Each of the 18 sulfur-doped crystals in the table was calculated with r2SCAN in the unnamed plane-wave code, and the rows give the resulting distance to the site's neighbours and maximum gap near the Fermi level.

```
crystal,crystal structure,defect,mean distance to neighbours (Å),max. gap near the Fermi level (eV)
Zn5CdTe6,Cm,"S-doped, cell of 24 atoms",2.425,1.28
Ta2O5,Cmmm,"S-doped, cell of 42 atoms",2.389,2.08
NbGaO4,C2/m,"S-doped, cell of 36 atoms",2.253,2.94
MgSiP2,I-42d,"S-doped, cell of 40 atoms",2.322,1.62
Ti4Bi2O11,C2/m,"S-doped, cell of 34 atoms",2.354,2.52
Bi2SiO5,Cmc2_1,"S-doped, cell of 32 atoms",2.060,2.94
Ba3SiO5,I4/mcm,"S-doped, cell of 36 atoms",2.103,3.96
Al4Bi2O9,Pbam,"S-doped, cell of 30 atoms",2.309,2.89
Al2AsP,P3m1,"S-doped, cell of 48 atoms",2.456,1.35
ScAlN2,C2/m,"S-doped, cell of 48 atoms",2.364,1.23
MgSnAsP,I2_12_12_1,"S-doped, cell of 32 atoms",2.591,1.02
TaBiO4,P-1,"S-doped, cell of 24 atoms",2.448,2.74
SrZrO3,Pnma,"S-doped, cell of 40 atoms",2.424,3.74
MnCdSe2,Cm,"S-doped, cell of 32 atoms",2.515,1.44
Th2BrN2Cl,P2_1/m,"S-doped, cell of 24 atoms",3.514,2.52
BaCd2P2,P-3m1,"S-doped, cell of 30 atoms",2.823,0.96
GeSb2Te4,R3m,"S-doped, cell of 28 atoms",2.683,0.28
ThSeO,P4/nmm,"S-doped, cell of 24 atoms",3.241,1.27
```

In the maximum gap near the Fermi level column, the top value is found for S-doped Ba3SiO5 and the bottom value for S-doped GeSb2Te4, 3.96 eV and 0.28 eV respectively. The maximum gap near the Fermi level and the distance to the site's neighbours move mostly in opposite directions: a larger maximum gap near the Fermi level usually goes with a smaller distance to the site's neighbours. The maximum gap near the Fermi level of S-doped Th2BrN2Cl is larger than that of S-doped ScAlN2, 2.52 eV compared with 1.23 eV, and still its distance to the site's neighbours is larger: 3.514 Å for S-doped Th2BrN2Cl, 2.364 Å for S-doped ScAlN2. A further exception is S-doped TaBiO4: its maximum gap near the Fermi level of 2.74 eV is larger than that of S-doped MgSiP2 (1.62 eV), yet its distance to the site's neighbours of 2.448 Å is larger than that of S-doped MgSiP2, which is 2.322 Å. A mean maximum gap near the Fermi level of 2.79 eV is found for the 9 crystals that contain oxygen, compared with 1.30 eV for all others.